For 16 crystals of space group I4mm, the Fermi velocity, lattice parameter a and density come from calculations with r2SCAN in the unnamed plane-wave code. The table collects them.

```
crystal  mean Fermi velocity (×10⁵ m/s)  a (Å)  density (g/cm³)
NbWMo                              8.18   3.20           12.565
TiNbMo                             3.23   3.22            7.841
AlCoAg                             4.75   2.89            7.902
TaWGe                              5.26   3.36           14.993
LaBC                               2.33   4.07            4.706
MoSiC                              4.65   2.95            6.016
TiWGe                              3.46   3.32           10.903
WSiC                               5.02   2.96            9.828
InNiAg                             6.97   3.16            9.706
SnP                               14.05   3.84            5.557
InSnBi                            10.64   3.67            8.575
ZrTiCu                             3.53   3.08            6.517
ZrHfCu                             3.96   3.19            9.743
NbVMo                              4.40   3.13            8.531
AlCuAg                            11.45   3.11            7.670
TiTaMo                             3.28   3.23           10.750
```

The highest Fermi velocity belongs to SnP, at 14.05 ×10⁵ m/s. The lowest belongs to LaBC, at 2.33 ×10⁵ m/s. In this table, the Fermi velocity and the density show no clear relation. The mean Fermi velocity is 3.38 ×10⁵ m/s for the 4 crystals that contain titanium, and 6.80 ×10⁵ m/s for the others.